For 8 point defects in crystals that contain oxygen, maximum shift of a host atom and outward shift of the neighbours were calculated with GFN1-xTB in tblite 0.8.0. The table sums up what came out.

| crystal | crystal structure | defect | max. shift of a host atom (Å) | mean outward shift of neighbours (Å) |
|---|---|---|---|---|
| Ga3PO7 | R3m | O vacancy (2-fold site), cell of 32 atoms | 0.64 | -0.263 |
| IrRu3O8 | C2/m | O vacancy (site 3 of 3), cell of 23 atoms | 0.12 | -0.110 |
| Ga3NO3 | R-3m | N vacancy, cell of 27 atoms | 0.32 | -0.051 |
| AlGa3O6 | R3 | Al-on-Ga antisite (site 3 of 3), cell of 40 atoms | 0.06 | -0.036 |
| ScGa3O6 | R3 | Sc-on-Ga antisite (site 3 of 3), cell of 40 atoms | 0.15 | 0.018 |
| Ti3O | P-31c | Ti vacancy, cell of 47 atoms | 0.14 | 0.118 |
| Ga3InO6 | Cm | In-on-Ga antisite (site 2 of 3), cell of 30 atoms | 0.17 | 0.166 |
| Ti3AlO6 | R3 | Ti vacancy (site 3 of 3), cell of 39 atoms | 0.31 | 0.171 |

Knowing the maximum shift of a host atom of a crystal here tells you little about its outward shift of the neighbours.